Below are 12 films that contain iodine with their electron affinity, band gap and mean nearest-neighbour distance. All values were calculated with PBE using GPAW.

```
crystal	crystal structure	film	electron affinity (eV)	band gap (eV)	mean nearest-neighbour distance (Å)
Cs2PdI6(100)	I4/mmm	4.6 Å	4.8	0.9	3.00
Cu2HgI4(101)	I-42m	5.6 Å	4.1	1.3	2.59
LiGaAsI(11-20)	R3m	8.3 Å	3.7	1.4	2.56
CuI(10-10)	wurtzite	3.7 Å	2.9	1.7	2.55
CsTl2I3(110)	–	10 Å, Tl at the surface	3.8	1.8	3.76
LiBiI4(110)	Imma	12.5 Å	4.3	1.9	2.92
Tl3ICl2(11-20)	P-6m2	9.2 Å	2.7	2.6	3.07
Li5I3Cl2(110)	–	11 Å, Cl at the surface	1.8	2.9	2.67
K2IBr(110)	P4/mmm	8.9 Å	2.0	3.2	3.50
Li5I3Br2(110)	–	11 Å, Br at the surface	2.0	3.3	2.75
CsRbI2(11-20)	–	11 Å, Rb at the surface	1.8	3.4	3.68
Rb2KI3(001)	–	11 Å, Rb at the surface	1.6	3.9	3.59
```

Of all entries, Rb2KI3(001) has the largest band gap, at 3.9 eV, and Cs2PdI6(100) the smallest, at 0.9 eV. The tendency is clear but not strict: a larger band gap usually means a smaller electron affinity. LiBiI4(110) and LiGaAsI(11-20) do not fit. The band gap is larger for LiBiI4(110) (1.9 eV against 1.4 eV), while the electron affinity of LiBiI4(110) is larger (4.3 eV against 3.7 eV).